# Formation energy and maximum atomic spin moment in crystals that contain barium, calculated values

This entry gives formation energy and maximum atomic spin moment for 15 crystals that contain barium. The values come from PBEsol calculations in Quantum ESPRESSO. Mean atomic mass comes from the formula alone, not from the calculations.

```
crystal,formation energy (eV/atom),mean atomic mass (u),max. spin moment of an atom (μB)
BaMn2Pb2 (I4/mmm),0.06,132,3.7
BaMnSb2 (I4/mmm),-0.53,109,3.6
BaRu2Sb2S (P4/mmm),-0.37,103,0.5
Ba3Sr3Mn2N6 (P-6),-0.81,62,0.9
BaLa2FeO6 (R-3),-2.58,57,1.7
BaSrMnWO6 (R-3m),-2.53,56,3.8
BaSrNiO3 (Imm2),-2.13,55,0.1
Ba2FeSnO6 (P4/mmm),-2.14,55,2.8
Ba2FeSnO6 (Fm-3m),-2.12,55,3.0
Ba2CaFeO4 (Pmmm),-2.21,54,2.7
Ba2Zr2Ni3O8 (I4/mmm),-1.92,51,0.2
Ba2FeNiF8 (Cm),-2.82,45,3.5
BaSrMn2O6 (P4/mmm),-2.29,43,2.4
BaSrCr2O6 (Fm-3m),-2.43,42,1.6
BaTiFe2O6 (R3),-2.16,39,3.5
```

There is no clear link between maximum atomic spin moment and mean atomic mass here. Crystals that contain nickel number 3. On average their maximum atomic spin moment is 1.3 μB. For the remaining crystals it is 2.5 μB. The largest maximum atomic spin moment is that of BaSrMnWO6, at 3.8 μB. The smallest maximum atomic spin moment is that of BaSrNiO3, at 0.1 μB.